For 11 crystals of four elements, the table gives minimum direct gaps. The values come from G0W0@PBE calculations run in VASP. The structures used here had earlier been relaxed with LDA. Mean atomic masses come straight from the formulas, not from the calculations.

| crystal | structure | mean atomic mass (u) | minimum direct gap (eV) |
|---|---|---|---|
| AlGa2InAs4 | Cm | 73 | 1.464 |
| BaZr2PbO6 | P4/mmm | 62 | 4.503 |
| NaTaSO2 | P4/mmm | 54 | 2.339 |
| Ba2ZrTiO6 | Fm-3m | 51 | 3.919 |
| BaSrZr2O6 | P4/mmm | 50 | 5.022 |
| YScInN3 | P3m1 | 48 | 2.922 |
| NaTi2BiO6 | P4mm | 42 | 4.088 |
| YScGaN3 | P3m1 | 41 | 2.550 |
| YScAlN3 | P3m1 | 34 | 2.242 |
| YScAl2N4 | P2/m | 30 | 1.537 |
| Mg2SiGeO6 | R3 | 25 | 7.745 |

Of all entries, Mg2SiGeO6 has the largest minimum direct gap (7.745 eV) and AlGa2InAs4 the smallest (1.464 eV). The mean atomic mass and the minimum direct gap of these crystals vary independently, as far as the table shows.